# Progress table: volume per atom and net spin moment per atom of crystals of four elements

In this round I calculated volume per atom and net spin moment per atom for 15 crystals of four elements using VASP with PBE+D3(BJ), and I list the values here. The mean atomic mass column is taken from the formulas and not from any of the runs.

| crystal | mean atomic mass (u) | volume per atom (Å³) | net moment per atom (μB) |
|---|---|---|---|
| HfVPtTe6 (P3m1) | 132.2 | 26.02 | 0.166 |
| Cr2SiGeTe6 (R3) | 97.0 | 26.42 | 0.600 |
| VMoTe2Se2 (P3m1) | 93.3 | 21.75 | 0.138 |
| VW3Se4S4 (P-6m2) | 87.2 | 18.31 | 0.057 |
| VPtSe2S2 (P2/m) | 78.0 | 18.81 | 0.198 |
| VFeTe2S2 (Cm) | 71.0 | 18.86 | 0.133 |
| ReWMo2S8 (P3m1) | 68.2 | 17.22 | 0.025 |
| VSnSe2S2 (P2/m) | 65.3 | 20.90 | 0.139 |
| VMoSe2S2 (P3m1) | 61.5 | 18.10 | 0.130 |
| Sr2CoBr2O2 (I4/mmm) | 60.9 | 19.21 | 0.336 |
| NbV3Se4S4 (P-6m2) | 57.5 | 18.42 | 0.216 |
| ZrHfVS6 (P3m1) | 57.0 | 19.90 | 0.114 |
| V2Mo2TeS7 (P3m1) | 53.8 | 17.59 | 0.124 |
| TiVSe2S2 (P2/m) | 53.5 | 18.23 | 0.091 |
| TiVMo2S8 (P-6m2) | 45.6 | 17.32 | 0.067 |

Cr2SiGeTe6 comes out with the largest net spin moment per atom in the table, 0.600 μB, while the smallest net spin moment per atom, 0.025 μB, belongs to ReWMo2S8. On the whole, a larger volume per atom is mostly found in the crystals whose net spin moment per atom is larger. The trend fails for NbV3Se4S4 and VMoTe2Se2. NbV3Se4S4 leads in net spin moment per atom, 0.216 μB to 0.138 μB, and yet its volume per atom of 18.42 Å³ is smaller than the 21.75 Å³ of VMoTe2Se2. The same kind of exception appears for VPtSe2S2 and ZrHfVS6. With 0.198 μB, the net spin moment per atom of VPtSe2S2 is larger than the 0.114 μB of ZrHfVS6, yet the volume per atom of VPtSe2S2, 18.81 Å³, is smaller than that of ZrHfVS6, 19.90 Å³. Averaged over the 11 crystals that contain sulfur, the net spin moment per atom is 0.118 μB. For the rest it is 0.310 μB.